For 13 films with (001) faces I computed electron affinity and minimum direct gap at the PBEsol level in CP2K. The table gives the values. The geometries had been relaxed with PBE before I ran these calculations.

| crystal | crystal structure | film | electron affinity (eV) | minimum direct gap (eV) |
|---|---|---|---|---|
| Ba2HfO4(001) | I4/mmm | 6.8 Å | 0.94 | 2.8 |
| NaMgAs(001) | P4/nmm | 21.6 Å | 2.22 | 0.9 |
| RbBiO2(001) | C2/c | 7.6 Å | 2.45 | 2.0 |
| LuTaO4(001) | P2/c | 7.9 Å | 3.23 | 3.1 |
| ScAlO3(001) | C2/m | 5.8 Å | 3.26 | 3.3 |
| ZrHfO4(001) | P2_1/c | 5.4 Å | 3.35 | 3.5 |
| SrMoO4(001) | I4_1/a | 12.2 Å | 3.55 | 3.6 |
| SnSe(001) | rock salt | 6.0 Å | 3.57 | 0.7 |
| HfO2(001) | Pbca | 10.2 Å | 3.61 | 3.7 |
| Na3PSe4(001) | P-42_1c | 11.2 Å | 4.02 | 1.4 |
| MgTi2O5(001) | Cmcm | 10.1 Å | 4.14 | 2.5 |
| TiO2(001) | C2/m | 12.7 Å | 4.65 | 2.8 |
| CdSnO3(001) | C2/m | 14.4 Å | 6.47 | 0.8 |

No clear connection between the minimum direct gap and the electron affinity shows up in these results. The largest minimum direct gap in the table belongs to HfO2(001) (3.7 eV), the smallest to SnSe(001) (0.7 eV). The mean minimum direct gap is 2.8 eV for the 10 crystals that contain oxygen and 1.0 eV for those that do not.